**The maximum zone-centre phonon frequency without LO shift and longitudinal speed of sound of crystals of four elements**

Calculations with PBEsol in the unnamed plane-wave code provided the maximum zone-centre phonon frequency without LO shift and longitudinal speed of sound of 13 crystals of four elements, which are listed in the table below.

```
crystal              max. phonon at Γ, no LO shift (cm⁻¹)  longitudinal speed of sound (km/s)
Ga2In2Bi3As (Pmm2)                                 200.48                                 3.1
BaZnPdSb2 (P4/nmm)                                 171.75                                 3.7
In3AgAs2Se2 (P-4m2)                                219.27                                 3.8
GaIn3Sb2As2 (P-4m2)                                226.31                                 3.8
Zn3HgSe2S2 (P3m1)                                  327.64                                 4.2
Zn3TeSeS (P3m1)                                    321.58                                 4.4
HfAlCoRh (P4mm)                                    352.59                                 5.1
TiAlIrW (F-43m)                                    322.10                                 5.1
Y2TaP3O (Immm)                                     578.41                                 5.7
AlGa2In2P5 (Cm)                                    418.05                                 5.7
Al3GaIn2P6 (P3m1)                                  450.83                                 6.1
TiAlWC (P6_3mc)                                    704.45                                 6.6
Ti2Ta2VN5 (P-6m2)                                  645.67                                 7.8
```

In general, a higher longitudinal speed of sound goes with a higher maximum zone-centre phonon frequency without LO shift, although the trend is not strict. The trend does not hold for BaZnPdSb2 and Ga2In2Bi3As. Although the longitudinal speed of sound of BaZnPdSb2 is higher, at 3.7 km/s compared with 3.1 km/s, its maximum zone-centre phonon frequency without LO shift is lower: 171.75 cm⁻¹ against 200.48 cm⁻¹.